Calculated formation energy and minimum direct gap for 10 crystals that contain tantalum. Method: r2SCAN. Code: GPAW 26.7.0.

<table>
<tr><th>crystal</th><th>formation energy (eV/atom)</th><th>minimum direct gap (eV)</th></tr>
<tr><td>Ta2Nb4S15 (Cm)</td><td>-0.8891</td><td>0.72</td></tr>
<tr><td>TaSeN (C2/m)</td><td>-0.8526</td><td>1.03</td></tr>
<tr><td>Ta2MoO8 (Cmm2)</td><td>-2.6883</td><td>1.86</td></tr>
<tr><td>TaAgO3 (R-3c)</td><td>-2.2178</td><td>2.34</td></tr>
<tr><td>Ca2TaBiO6 (C2/m)</td><td>-2.7213</td><td>2.83</td></tr>
<tr><td>Ta2O5 (Pmm2)</td><td>-3.0378</td><td>3.16</td></tr>
<tr><td>ScTaO4 (P-4m2)</td><td>-3.3341</td><td>3.41</td></tr>
<tr><td>Ta2O5 (Pmmn)</td><td>-3.0656</td><td>3.43</td></tr>
<tr><td>Na3TaS4 (P-43m)</td><td>-1.3097</td><td>3.76</td></tr>
<tr><td>ScTaO4 (P2/c)</td><td>-3.4818</td><td>4.62</td></tr>
</table>

Most crystals here follow one pattern. The larger the minimum direct gap, the lower the formation energy. A few break it. Na3TaS4 and Ca2TaBiO6 go against this. Minimum direct gap: 3.76 eV for Na3TaS4, 2.83 eV for Ca2TaBiO6. Formation energy: -1.3097 eV/atom for Na3TaS4, -2.7213 eV/atom for Ca2TaBiO6. So Na3TaS4 has the larger minimum direct gap but the higher formation energy. For formation energy, TaSeN is at the top with -0.8526 eV/atom and ScTaO4 (P2/c) at the bottom with -3.4818 eV/atom.